Computed density of states at the Fermi level, volume per atom, basal-plane product of resistivity and mean free path and minimum optical phonon frequency of crystals of space group R-3m

The table lists 6 crystals of space group R-3m with their density of states at the Fermi level, volume per atom, basal-plane product of resistivity and mean free path and minimum optical phonon frequency. We calculated these values with PBEsol, using VASP 6.6.1.

```
crystal  DOS at the Fermi level (states/eV per atom)  volume per atom (Å³)  basal-plane product of resistivity and mean free path (×10⁻¹⁶ Ω m²)  min. optical phonon at Γ (cm⁻¹)
ScNbC2                                          0.16                 11.48                                                                26.28                           209.07
TiTaSi2                                         0.65                 16.26                                                                11.26                           168.40
ZrTaC2                                          0.29                 11.76                                                                10.76                           152.25
CaGa2                                           0.65                 23.78                                                                10.51                           130.02
HfTaC2                                          0.28                 11.52                                                                10.36                           128.40
NiCu                                            0.78                 10.77                                                                 5.75                           136.70
```

We observe a positive trend between the basal-plane product of resistivity and mean free path and the minimum optical phonon frequency. Exceptions may occur. CaGa2 and NiCu run against this trend. CaGa2 has the larger basal-plane product of resistivity and mean free path (10.51 ×10⁻¹⁶ Ω m² against 5.75 ×10⁻¹⁶ Ω m²). Yet its minimum optical phonon frequency is lower (130.02 cm⁻¹ against 136.70 cm⁻¹).

ScNbC2 has the largest basal-plane product of resistivity and mean free path in the table, at 26.28 ×10⁻¹⁶ Ω m². NiCu has the smallest, at 5.75 ×10⁻¹⁶ Ω m². Averaged over the 3 crystals that contain carbon, the basal-plane product of resistivity and mean free path is 15.80 ×10⁻¹⁶ Ω m². The other crystals give a mean of 9.17 ×10⁻¹⁶ Ω m².